The formation energy and volume per atom of 14 crystals of space group P3m1 were computed with PBE in VASP. The table collects the results. Unlike the other columns, the mean atomic mass comes from the formula, not from the calculations. The calculations say nothing about whether each of these crystals can be made. Some are known only on paper.

```
crystal        formation energy (eV/atom)  volume per atom (Å³)  mean atomic mass (u)
HgPbSeS                           -0.2656                 33.63                 129.7
In2CuAu3SnBi2                     -0.0590                 25.29                 157.9
BaGaSnH                           -0.5168                 24.64                  81.7
Si5Ge5Sn2                          0.0971                 24.21                  61.7
MnZnPI                            -0.0810                 23.52                  69.5
Ag5Hg                              0.0356                 18.78                 123.3
Au5Hg                              0.0517                 18.74                 197.6
CrWTeO9                           -1.3254                 13.30                  42.3
Sc2InBN4                          -0.6719                 13.07                  33.9
ZrSi3C4                           -0.1275                 11.90                  27.9
HfTiWN3                           -1.0943                 10.50                  75.4
MgBeO2                            -2.5301                  9.61                  16.3
Ga2InB3N6                         -0.1708                  9.40                  30.9
TiVCrN3                           -1.0516                  9.06                  32.1
```

There is a tendency for the volume per atom to increase with the mean atomic mass. Compare Au5Hg and BaGaSnH. The mean atomic mass is 197.6 u for Au5Hg and 81.7 u for BaGaSnH. The volume per atom of Au5Hg, 18.74 Å³, is nevertheless smaller than that of BaGaSnH, 24.64 Å³. HfTiWN3 and CrWTeO9 are also an exception. HfTiWN3 has the higher mean atomic mass (75.4 u against 42.3 u), yet its volume per atom is smaller (10.50 Å³ against 13.30 Å³). Averaged over the 4 crystals that contain nitrogen, the volume per atom is 10.51 Å³. The other crystals average 20.36 Å³. HgPbSeS has the largest volume per atom, at 33.63 Å³, and TiVCrN3 the smallest, at 9.06 Å³.